I ran PET-OMat-S calculations in UPET for 12 crystals that contain nitrogen. The table gives their elastic constant C33, Young's modulus and transverse speed of sound.

| crystal | structure | C33 (GPa) | Young's modulus (GPa) | transverse speed of sound (km/s) |
|---|---|---|---|---|
| In2TeN | R-3m | 128.51 | 54 | 1.63 |
| YGaIn3N5 | R3m | 218.30 | 108 | 2.57 |
| Zr8N5 | P-4m2 | 247.51 | 212 | 3.49 |
| LaVN2 | P4/mmm | 281.73 | 184 | 3.35 |
| ZnGeN2 | P3m1 | 309.06 | 202 | 3.73 |
| ZrHfRuN3 | P3m1 | 313.31 | 341 | 3.59 |
| Ti2CrN3 | P-3m1 | 355.69 | 334 | 4.84 |
| HfCrN2 | P4/mmm | 457.56 | 323 | 3.56 |
| HfTiCrN3 | I4mm | 458.54 | 327 | 3.85 |
| Zr5HfN6 | P-6m2 | 471.56 | 346 | 4.14 |
| TaVCN | P-6 | 607.01 | 340 | 3.63 |
| Cr4W3MoN8 | P-3m1 | 679.95 | 469 | 4.22 |

Cr4W3MoN8 comes out with the highest elastic constant C33, 679.95 GPa. At the other end is In2TeN, with 128.51 GPa. Crystals with a higher Young's modulus mostly have a higher elastic constant C33 as well. It is a tendency, not a strict rule. ZrHfRuN3 and HfTiCrN3 go against this. ZrHfRuN3 has the higher Young's modulus, 341 GPa against 327 GPa. Yet its elastic constant C33 is lower, 313.31 GPa against 458.54 GPa.